Listed below are the effective hole mass and effective electron mass of 8 crystals of four elements. All values were obtained from optB88-vdW calculations in VASP 6.6.1. Prior to these calculations, the crystal structures were relaxed with r2SCAN.

```
crystal,structure,hole mass (mₑ),electron mass (mₑ)
Ti4NiPt3Ge4,R3m,0.81,2.314
Li2CuPS4,I-4,1.31,1.278
Hf4NiPt3Ge4,R3m,0.41,1.134
Li2GaInS4,I-4,0.66,0.326
Li2In2SeS3,C2,0.57,0.275
Al2CuPSe2,I-4m2,0.46,0.223
Mg2HgSe2S,Cmc2_1,0.44,0.180
Al2CuAsSe2,I-4m2,0.34,0.143
```

With some exceptions, the crystals with a larger effective hole mass are also those with a larger effective electron mass. Compared with Hf4NiPt3Ge4, Li2In2SeS3 has a larger effective hole mass (0.57 mₑ against 0.41 mₑ) and nevertheless a smaller effective electron mass (0.275 mₑ against 1.134 mₑ). With 2.314 mₑ, the effective electron mass of Ti4NiPt3Ge4 is the largest in the set. With 0.143 mₑ, that of Al2CuAsSe2 is the smallest.

Calculations of this kind do not establish whether all of these crystals can be synthesized. Some of them exist only as computed structures.